This table lists the bulk modulus, band gap, Debye temperature and formation energy of 14 crystals of four elements. All values were calculated with PBEsol in GPAW 26.7.0.

| crystal | structure | bulk modulus (GPa) | band gap (eV) | elastic Debye temperature (K) | formation energy (eV/atom) |
|---|---|---|---|---|---|
| TiAlMo2C2 | P6_3/mmc | 234 | 0.0 | 658 | -0.530 |
| LiInSeS | I2_12_12_1 | 37 | 1.9 | 221 | -0.895 |
| Hf2GeSnO8 | Cmm2 | 219 | 2.4 | 528 | -2.572 |
| LiGa2AgSe4 | I-4 | 49 | 1.2 | 218 | -0.649 |
| Li2CdSiS4 | I-42m | 46 | 2.5 | 308 | -0.986 |
| LuCoCuP2 | I-4m2 | 161 | 0.0 | 421 | -0.839 |
| InCdBiTe | R3m | 38 | 0.0 | 154 | -0.145 |
| K2Na2AsCl | Pmn2_1 | 13 | 0.0 | 184 | -0.830 |
| Ba6GeSnO2 | Fm-3m | 41 | 0.0 | 234 | -1.385 |
| MgZnCd2Se4 | Pm | 54 | 1.1 | 209 | -0.743 |
| BaMgC2O6 | R-3m | 79 | 4.1 | 438 | -2.222 |
| ZrTi3Ni4Sn4 | P-43m | 138 | 0.5 | 406 | -0.630 |
| TaWSiC | P3m1 | 265 | 0.0 | 431 | -0.204 |
| Cd3HgTe3S | Pm | 45 | 0.0 | 157 | -0.342 |

Now compare Debye temperature and bulk modulus. Crystals with a higher Debye temperature mostly have a higher bulk modulus as well. This is a tendency, not a strict rule. Not every pair follows the trend. For LiInSeS the Debye temperature is 221 K and the bulk modulus is 37 GPa. For Cd3HgTe3S they are 157 K and 45 GPa. So LiInSeS has the higher Debye temperature, but its bulk modulus is lower.

A further case is Ba6GeSnO2 versus MgZnCd2Se4. Ba6GeSnO2 has the higher Debye temperature, 234 K compared with 209 K. Even so, its bulk modulus is lower. It comes to 41 GPa, while MgZnCd2Se4 has 54 GPa. Compare two groups. Group one: the 3 crystals that contain carbon, with a mean Debye temperature of 509 K. Group two: the rest, with 276 K.

With PBEsol, calculated band gaps usually come out below the measured ones.